## Band gaps across crystals that contain oxygen

Below you'll find band gaps for 15 crystals that contain oxygen. These are calculated values. I used GPAW with RPBE. The structures were relaxed with r2SCAN before these calculations. The mean atomic mass only depends on the formula. It isn't one of the calculated values.

```
crystal	structure	mean atomic mass (u)	band gap (eV)
NbAlO4	Cmmm	30.65	1.50
Ti2SnO6	C2	34.49	3.73
TiRuO3	R3c	39.39	0.50
BaAl2SnO6	P4/mmm	40.60	0.00
HfGe3O8	Cmmm	43.70	2.05
Al2SnPbO6	R32	47.59	0.00
SrLaCuO4	I4mm	50.58	0.00
Ba2ZrTiO6	P4/mmm	50.97	1.90
ZrHf2TiO8	P-42m	52.01	3.45
ZrHf2TiO8	Cm	52.01	2.98
LuScO3	R32	53.58	4.39
KLaHf2O6	Amm2	63.10	3.58
KHf2BiO6	Amm2	70.11	3.67
Ba2HfPbO6	P4/mmm	75.63	0.61
CuBiTeO	P4/nmm	104.03	0.00
```

I looked for a relation between mean atomic mass and band gap. In this table there isn't a clear one.